Crystals of two elements: computed formation energy and Fermi velocity

Here are the calculated formation energy and Fermi velocity for 10 crystals of two elements, obtained with MS1 in VASP.

```
crystal  structure  formation energy (eV/atom)  mean Fermi velocity (×10⁵ m/s)
CoMo          Pmma                        0.08                            4.18
CoNi          R-3m                        0.00                            3.88
CoNi     CsCl type                        0.00                            3.99
AlMo          Cmmm                       −0.14                            6.92
TaAl          Cmmm                       −0.23                            5.87
NbAl          Cmmm                       −0.32                            5.73
IrMo          Pmma                       −0.34                            5.58
TiAl        P4/mmm                       −0.43                            4.21
MoP        WC type                       −0.55                            6.44
ZrAs           R3m                       −1.19                            3.27
```

The formation energy ranges from −1.19 eV/atom for ZrAs to 0.08 eV/atom for CoMo. In this table the Fermi velocity and the formation energy show no clear relation.

Close in Fermi velocity (4.18 ×10⁵ m/s for CoMo, 4.21 ×10⁵ m/s for TiAl), the two differ clearly in formation energy: 0.08 eV/atom and −0.43 eV/atom. Split the table by whether the crystals contain cobalt: the 3 that do average 0.03 eV/atom in formation energy, the others −0.46 eV/atom.